**Calculated mean nearest-neighbour distances of crystals of four elements**

Listed below are 16 crystals of four elements with their mean nearest-neighbour distances, as computed with PET-OMat-S+D3(BJ) in UPET. The mean atomic mass is determined by the formula and requires no calculation.

| crystal | mean nearest-neighbour distance (Å) | mean atomic mass (u) |
|---|---|---|
| MgCdB4H16 (Cmm2) | 1.298 | 9 |
| Al3Ga2InN6 (P3m1) | 1.924 | 35 |
| ZrTi3N4Cl4 (Cmm2) | 2.165 | 36 |
| Na4SiCS6 (C2) | 2.198 | 27 |
| YBi2ClO4 (P4/mmm) | 2.395 | 76 |
| Zn2CdHgS4 (P3m1) | 2.403 | 72 |
| BaAg2GeS4 (I-42m) | 2.439 | 69 |
| AlGa2SbAs2 (P3m1) | 2.491 | 73 |
| PtSn2SeS5 (P3m1) | 2.539 | 75 |
| Cd4AsPCl2 (Pm) | 2.566 | 78 |
| GeSn3Se4S4 (P3m1) | 2.570 | 73 |
| WMoTe2S2 (P-6m2) | 2.571 | 100 |
| GaSbTeSe2 (R3m) | 2.735 | 95 |
| Sb4Se3SI4 (Pm) | 2.793 | 105 |
| Cs2ZnPbBr6 (I4/m) | 2.881 | 102 |
| Rb4CdAsP (R3m) | 3.028 | 80 |

The largest and smallest values of the mean nearest-neighbour distance are those of Rb4CdAsP (3.028 Å) and MgCdB4H16 (1.298 Å). The mean atomic mass and the mean nearest-neighbour distance tend to increase together across the table. Although YBi2ClO4 has a higher mean atomic mass than AlGa2SbAs2 (76 u and 73 u), its mean nearest-neighbour distance of 2.395 Å is smaller than the 2.491 Å of AlGa2SbAs2.